Mean nearest-neighbour distance, surface energy and band gap of films with (100) faces that contain tellurium: Calculated Values

The mean nearest-neighbour distance, surface energy and band gap of 9 films with (100) faces that contain tellurium were computed in Quantum ESPRESSO at the PBEsol level and are listed here.

| crystal | crystal structure | film | mean nearest-neighbour distance (Å) | surface energy (J/m²) | band gap (eV) |
|---|---|---|---|---|---|
| HgTe(100) | I-4m2 | 5.9 Å | 2.97 | 0.166 | 0.000 |
| Hg3Te2Se(100) | I-4m2 | 9.0 Å | 2.69 | 0.171 | 0.464 |
| CdHg4Te5(100) | I-4m2 | 9.2 Å | 2.77 | 0.200 | 0.681 |
| Cd2Hg3Te3Se2(100) | Imm2 | 9.0 Å | 2.68 | 0.205 | 0.712 |
| Cd3Hg2Te5(100) | I-4m2 | 9.2 Å | 2.77 | 0.223 | 0.926 |
| Zn5TeS4(100) | I-4m2 | 5.9 Å | 2.31 | 0.479 | 1.270 |
| MnTeS(100) | Pca2_1 | 5.9 Å | 2.36 | 0.499 | 0.000 |
| RhTe2(100) | Pnnm | 10.8 Å | 2.57 | 1.044 | 0.000 |
| IrSbTe(100) | Pca2_1 | 12.8 Å | 2.60 | 1.188 | 0.170 |

- In most pairs, the crystal with the larger mean nearest-neighbour distance has the lower surface energy.
- IrSbTe(100) and Zn5TeS4(100) run against this tendency: IrSbTe(100) has the larger mean nearest-neighbour distance (2.60 Å against 2.31 Å), yet its surface energy is higher, 1.188 J/m² against 0.479 J/m².
- Of all entries, HgTe(100) reaches the largest mean nearest-neighbour distance (2.97 Å) and Zn5TeS4(100) the smallest (2.31 Å).